### Degree of spin polarisation near the Fermi level, mean nearest-neighbour distance and maximum atomic spin moment of crystals that contain iron

Below are degree of spin polarisation near the Fermi level, mean nearest-neighbour distance and maximum atomic spin moment of 10 crystals that contain iron. None of the values is measured. They were computed in VASP 6.6.1 with PBE. Mean atomic mass is derived from the formula. It is not an output of the calculations.

| crystal | structure | degree of spin polarisation (%) | mean nearest-neighbour distance (Å) | mean atomic mass (u) | max. spin moment of an atom (μB) |
|---|---|---|---|---|---|
| FeNi2Pt | R3m | 68.17 | 2.5329 | 92.08 | 2.8 |
| Fe2TeO | P2_1/m | 72.80 | 2.0951 | 63.82 | 3.2 |
| Fe2CoNiPd2 | Amm2 | 65.38 | 2.5773 | 73.69 | 3.0 |
| Fe4Ni3 | C2/m | 55.06 | 2.4378 | 57.07 | 2.6 |
| Fe2CoNi3Pd2 | Pmm2 | 60.01 | 2.5349 | 69.94 | 3.0 |
| FeNi7 | Fm-3m | 75.41 | 2.4961 | 58.34 | 2.9 |
| NbFe3 | Fm-3m | 9.23 | 2.5521 | 65.11 | 2.6 |
| KFeSeS | Cc | 47.23 | 2.5103 | 51.49 | 2.2 |
| GaFeO3 | cubic perovskite | 14.01 | 2.0229 | 34.71 | 2.4 |
| FeNi4Pd2Pt | P4mm | 60.51 | 2.5417 | 87.32 | 3.0 |

The largest maximum atomic spin moment belongs to Fe2TeO, at 3.2 μB. The smallest belongs to KFeSeS, at 2.2 μB. The trend is positive. A larger maximum atomic spin moment usually comes with a higher degree of spin polarisation near the Fermi level. Not every pair fits. For Fe2CoNi3Pd2, the maximum atomic spin moment is 3.0 μB, larger than the 2.8 μB of FeNi2Pt. Its degree of spin polarisation near the Fermi level of 60.01 % is lower than the 68.17 % of FeNi2Pt. The 3 crystals that contain palladium have a mean maximum atomic spin moment of 3.0 μB. The others average 2.7 μB.